**Crystals of space group P2/m that contain chlorine and their calculated minimum direct gaps**

The table below lists the minimum direct gaps of 9 crystals of space group P2/m that contain chlorine, calculated with LDA in GPAW. Structural relaxation had been carried out beforehand with PBE+D3(BJ), and the resulting structures were used without further change. The mean atomic mass listed in the table is not a result of the calculations but follows directly from the chemical formula.

| crystal | mean atomic mass (u) | minimum direct gap (eV) |
|---|---|---|
| InCuCl4 | 53.36 | 0.209 |
| YCuCl4 | 49.04 | 1.027 |
| MgZnCl4 | 38.58 | 4.157 |
| Al2PBrCl2 | 39.29 | 1.771 |
| ZrTiN2Cl2 | 39.67 | 1.518 |
| CaZnCl4 | 41.21 | 3.519 |
| CuSbCl4 | 54.52 | 0.607 |
| ScCuCl4 | 41.72 | 0.394 |
| ZnCdCl4 | 53.27 | 3.422 |

As a general tendency, rather than a rule, the crystals with a larger minimum direct gap are those with a lower mean atomic mass. CaZnCl4 departs from this tendency: its minimum direct gap is larger than that of Al2PBrCl2 (3.519 eV against 1.771 eV), yet its mean atomic mass is higher (41.21 u against 39.29 u). Another case of this kind concerns ZnCdCl4 and ZrTiN2Cl2. Of the two, ZnCdCl4 has the larger minimum direct gap, 3.422 eV as opposed to 1.518 eV, whereas its mean atomic mass is higher: 53.27 u against 39.67 u for ZrTiN2Cl2. The minimum direct gap ranges from 0.209 eV for InCuCl4 to 4.157 eV for MgZnCl4. Among the 3 crystals that contain zinc, the minimum direct gap averages 3.699 eV, whereas the remaining crystals average 0.921 eV.